Project table of crystals that contain copper with density and minimum optical phonon frequency

This table holds the density and minimum optical phonon frequency for 11 crystals that contain copper. None of it is measured: the numbers were computed with rev-vdW-DF2, using CP2K.

```
crystal      structure  density (g/cm³)  min. optical phonon at Γ (cm⁻¹)
TaCuAg2Te4       P-42m             6.50                            -38.0
GaCuS2           I-42d             4.29                             43.8
CuAu            P4/mmm            14.65                            145.3
K2CuPCl6         Fm-3m             2.71                            -41.4
Cu3P         ReO3 type             4.31                            -60.5
Cu3As        ReO3 type             4.48                           -115.9
NiCu2           I4/mmm             8.99                            173.2
Ga3CuAs2Se2      P-4m2             5.18                            -37.9
Nb2AlCu           Pmmm             7.19                             70.8
K2CuAsCl6        Fm-3m             2.88                            -49.0
InCuTe2          P-4m2             5.74                             40.0
```

The minimum optical phonon frequency ranges from -115.9 cm⁻¹ for Cu3As up to 173.2 cm⁻¹ for NiCu2. Where the minimum optical phonon frequency is higher, the density is usually higher too. An exception to watch for is GaCuS2. Its minimum optical phonon frequency of 43.8 cm⁻¹ is above the -38.0 cm⁻¹ of TaCuAg2Te4, and still its density (4.29 g/cm³) is lower than that of TaCuAg2Te4 (6.50 g/cm³). For the 3 entries that contain arsenic, the mean minimum optical phonon frequency comes to -67.6 cm⁻¹. For all other entries it is 41.6 cm⁻¹. The table lists imaginary phonon frequencies as negative values. Where one occurs, the structure cannot be taken as stable in the form given. Whether all of these crystals can be made is not something these calculations reveal. Some of them exist only on paper.